### Table of gap between filled and empty levels and maximum atomic spin moment for point defects in crystals that contain oxygen

The following table holds the gap between filled and empty levels and maximum atomic spin moment of 8 point defects in crystals that contain oxygen. The values come from calculations in the unnamed plane-wave code with r2SCAN+rVV10. The crystal structures were relaxed beforehand with PBEsol.

\begin{tabular}{lrrrr}
\hline
crystal & crystal structure & defect & gap between filled and empty levels (eV) & max. spin moment of an atom (μB) \\
\hline
MnSeO4 & Cmcm & Mn-on-Se antisite, cell of 36 atoms & 0.00 & 4.0 \\
V2Mn2O7 & C2/m & Mn interstitial, cell of 34 atoms & 0.06 & 3.9 \\
Ti2CoNiO6 & R3 & Co-on-Ti antisite (site 1 of 2), cell of 40 atoms & 0.00 & 2.6 \\
ZrHfO4 & P2\_1/m & Hf vacancy, cell of 23 atoms & 0.77 & 0.7 \\
YNbGe2O8 & I-4 & Ge vacancy (site 1 of 2), cell of 23 atoms & 1.21 & 0.7 \\
SrSc2ZrO6 & Pmc2\_1 & Sc vacancy, cell of 39 atoms & 0.39 & 0.7 \\
GaInO3 & Cm & In vacancy (6-fold site), cell of 29 atoms & 0.67 & 0.6 \\
Li3AsO4 & Pmn2\_1 & F-doped, cell of 32 atoms & 1.28 & 0.1 \\
\hline
\end{tabular}

The maximum atomic spin moment ranges from 0.1 μB for F-doped Li3AsO4 to 4.0 μB for the Mn-on-Se antisite in MnSeO4. Ordering the crystals by maximum atomic spin moment shows that the gap between filled and empty levels is generally smaller where the maximum atomic spin moment is larger. The tendency does not hold for the Ge vacancy in YNbGe2O8 compared with the In vacancy in GaInO3. Although the maximum atomic spin moment of the Ge vacancy in YNbGe2O8 is larger, at 0.7 μB against 0.6 μB, its gap between filled and empty levels of 1.21 eV is larger than the 0.67 eV of the In vacancy in GaInO3.